The table lists surface energy and mean nearest-neighbour distance for 10 films that contain aluminium. All values were calculated with PET-MAD-S 1.6 in UPET 0.3.1.

| crystal | crystal structure | film | surface energy (J/m²) | mean nearest-neighbour distance (Å) |
|---|---|---|---|---|
| MgAl2(100) | Cmcm | 4.2 Å | 0.87 | 2.817 |
| AlAg(10-10) | R-3m | 5.1 Å | 0.92 | 2.631 |
| AlIr(11-20) | R-3m | 4.2 Å | 2.33 | 2.540 |
| MgAl2Cu(001) | Cmcm | 3.5 Å | 1.61 | 2.530 |
| AlIn4As3P2(100) | I-4m2 | 8.4 Å | 0.67 | 2.518 |
| AlIn2AsP2(11-20) | P3m1 | 8.3 Å | 0.66 | 2.452 |
| Al6As5P(10-10) | P31m | 12.0 Å | 0.78 | 2.411 |
| AlBSb2(11-20) | R3m | 6.0 Å | 0.53 | 2.241 |
| AlGaInN3(010) | Cm | 4.9 Å | 1.90 | 1.886 |
| Al4N3F3(100) | C2 | 12.3 Å | 1.95 | 1.837 |

At 2.33 J/m², the surface energy of AlIr(11-20) is the highest in the table. The lowest is that of AlBSb2(11-20), at 0.53 J/m². The surface energy and the mean nearest-neighbour distance appear unrelated here.